### The estimated Vickers hardness, mean nearest-neighbour distance and Debye temperature of crystals of space group P-43m

For 6 crystals of space group P-43m we list here the estimated Vickers hardness, mean nearest-neighbour distance and Debye temperature, which were obtained from calculations with LDA, carried out in Quantum ESPRESSO.

| crystal | estimated Vickers hardness (GPa) | mean nearest-neighbour distance (Å) | elastic Debye temperature (K) |
|---|---|---|---|
| Si3C5 | 34.3 | 1.72 | 1298 |
| Al4P3N | 8.7 | 2.10 | 603 |
| Al4AsP3 | 6.9 | 2.37 | 491 |
| Al4As3P | 6.5 | 2.40 | 416 |
| Al4SbAs3 | 5.7 | 2.48 | 356 |
| Al4Sb3As | 4.9 | 2.54 | 307 |

Here the mean nearest-neighbour distance and the estimated Vickers hardness place the crystals in exactly opposite sequences. Of the crystals listed, Si3C5 has the highest estimated Vickers hardness, 34.3 GPa, and Al4Sb3As the lowest, at 4.9 GPa.